Below are the calculated band gap and effective electron mass of 15 crystals that contain oxygen. The calculations used AK13 as implemented in VASP 6.6.1. All crystals were first relaxed with r2SCAN, and the calculations were then performed on the relaxed structures.

```
crystal            band gap (eV)  electron mass (mₑ)
Pb2SO5 (C2/m)              4.591               0.706
SrAl2Ge2O8 (P-3)           5.949               0.659
Ca3HfSnO7 (I4mm)           4.237               0.660
SrAlGaGe2O8 (P3)           5.253               0.638
Ba2CuAgO3 (Cm)             2.491               0.991
ScPO4 (Cmmm)               2.200               0.675
Pb4TeSO10 (Cm)             2.374               0.734
SrGa2Ge2O8 (P-3)           4.806               0.592
Ca2ZnO3 (P-3m1)            4.344               0.590
CdPbO3 (R-3)               0.684               0.171
Ba2Ag2O3 (C2/m)            2.813               0.869
Pb2TeO5 (C2/m)             2.351               0.828
ScSbO4 (Cmmm)              2.591               0.448
Al2AgAuO4 (P-6m2)          0.884               0.592
LiAl2AgO4 (P-6m2)          2.905               2.348
```

The band gap and the effective electron mass vary largely independently of one another across the table. In effective electron mass, the table spans from CdPbO3, at 0.171 mₑ, up to LiAl2AgO4, at 2.348 mₑ. It should be kept in mind that these calculations say nothing about whether each crystal can actually be made. Some of them are known only on paper.